**Table of effective electron mass, effective hole mass and mean nearest-neighbour distance: crystals that contain sodium**

The effective electron mass, effective hole mass and mean nearest-neighbour distance below were calculated for 10 crystals that contain sodium with PBE, using GPAW.

| crystal | structure | electron mass (mₑ) | hole mass (mₑ) | mean nearest-neighbour distance (Å) |
|---|---|---|---|---|
| NaAgO | I4/mmm | 0.540 | 3.599 | 2.176 |
| NaF | CsCl type | 0.531 | 2.690 | 2.477 |
| NaLiTaNbO6 | R3 | 1.189 | 2.436 | 1.973 |
| Na2SeO | P31m | 0.418 | 2.183 | 2.109 |
| Na2GeS3 | Cmc2_1 | 0.466 | 1.405 | 2.418 |
| NaCl | CsCl type | 0.373 | 1.312 | 3.035 |
| Na3CaYSe4 | P-43m | 0.383 | 1.208 | 2.825 |
| NaBr | CsCl type | 0.295 | 1.043 | 3.232 |
| Na2LiS3 | Amm2 | 0.344 | 0.931 | 2.476 |
| NaPbI3 | cubic perovskite | 0.169 | 0.137 | 3.439 |

Of all entries, NaLiTaNbO6 has the largest effective electron mass (1.189 mₑ) and NaPbI3 the smallest (0.169 mₑ). A larger effective hole mass tends to go with a larger effective electron mass. NaAgO and NaLiTaNbO6 break the pattern. The effective hole mass of NaAgO is larger (3.599 mₑ against 2.436 mₑ), but its effective electron mass is smaller (0.540 mₑ against 1.189 mₑ). For the 3 crystals that contain oxygen, the mean effective electron mass comes to 0.716 mₑ. The remaining crystals give 0.366 mₑ. Effective electron mass falls at each step down the group: NaF 0.531 mₑ, NaCl 0.373 mₑ, NaBr 0.295 mₑ.